# Elastic constant C11, maximum zone-centre phonon frequency without LO shift, density and elastic constant C12 for a set of crystals of space group P-3m1

The table below gives calculated values of the elastic constant C11, maximum zone-centre phonon frequency without LO shift, density and elastic constant C12 for 8 crystals of space group P-3m1. All calculations used PET-OMAD-S as implemented in UPET.

```
crystal	C11 (GPa)	max. phonon at Γ, no LO shift (cm⁻¹)	density (g/cm³)	C12 (GPa)
Sn3TeSe2	76.11	144.5	6.4	22.5
Cd3TeSe2	92.21	149.6	7.2	42.2
LiCu2AgTe2	99.76	379.2	7.3	42.0
Al2InPt	117.30	298.6	7.5	49.1
Cu3Pt2	217.21	259.2	13.0	164.0
Ta3SiGe2	227.38	404.5	11.5	99.0
Al3Pt2	245.82	345.1	9.9	105.1
Ti3WN4	490.15	628.9	8.3	139.9
```

Across the table, maximum zone-centre phonon frequency without LO shift and elastic constant C11 broadly rise together. Exceptions do occur. LiCu2AgTe2 has a higher maximum zone-centre phonon frequency without LO shift than Cu3Pt2 (379.2 cm⁻¹ against 259.2 cm⁻¹), yet its elastic constant C11 is lower (99.76 GPa against 217.21 GPa).